Computed electron affinity, minimum direct gap and ionisation energy for a set of films that contain antimony

This section collects the electron affinity, minimum direct gap and ionisation energy of 11 films that contain antimony. Every value was obtained from SCAN calculations carried out in VASP. All structures entering these calculations had previously been relaxed with PBEsol.

```
crystal           crystal structure                     film  electron affinity (eV)  minimum direct gap (eV)  ionisation energy (eV)
GaSb(110)               zinc blende                   10.8 Å                    4.09                    0.802                    4.59
Al6SbAs5(10-10)                P31m                    6.1 Å                    4.52                    1.257                    5.47
Al3Sb2P(110)                 Cmc2_1                   12.5 Å                    3.89                    1.539                    5.36
Al2SbAs(11-20)                  R3m                   10.5 Å                    4.52                    1.173                    5.18
Ca2SbBr(11-20)                P-6m2                    7.9 Å                    2.54                    1.651                    3.98
Al2SbP(11-20)                   R3m                    4.1 Å                    3.70                    2.146                    5.76
Al3SbAs2(11-20)                P3m1                   10.3 Å                    4.51                    0.972                    5.24
AlGaInSb3(11-20)               P3m1                    4.4 Å                    3.81                    1.422                    5.06
Al2Ga3Sb4As(010)                 Cm                    4.3 Å                    3.80                    1.549                    5.15
Al2In3SbP4(010)                  Cm                    4.1 Å                    3.81                    1.910                    5.71
In5Sb2As3(110)                    –  11 Å, Sb at the surface                    4.03                    0.549                    4.58
```

The two ends of the range in minimum direct gap are marked by Al2SbP(11-20), with 2.146 eV, and by In5Sb2As3(110), with 0.549 eV. Sorting the crystals by minimum direct gap reveals a general tendency for the electron affinity to be smaller where the minimum direct gap is larger. A counterexample is provided by Al6SbAs5(10-10), whose minimum direct gap of 1.257 eV is larger than the 0.549 eV of In5Sb2As3(110), while its electron affinity of 4.52 eV is larger than that of In5Sb2As3(110), which is 4.03 eV. Another such case concerns Al2SbAs(11-20) and GaSb(110). Of the two, Al2SbAs(11-20) has the larger minimum direct gap, 1.173 eV as opposed to 0.802 eV. Even so, its electron affinity is larger, with 4.52 eV for Al2SbAs(11-20) and 4.09 eV for GaSb(110). Taking the 3 crystals that contain phosphorus as one group, their mean minimum direct gap comes to 1.865 eV, against 1.172 eV for all other crystals in the table.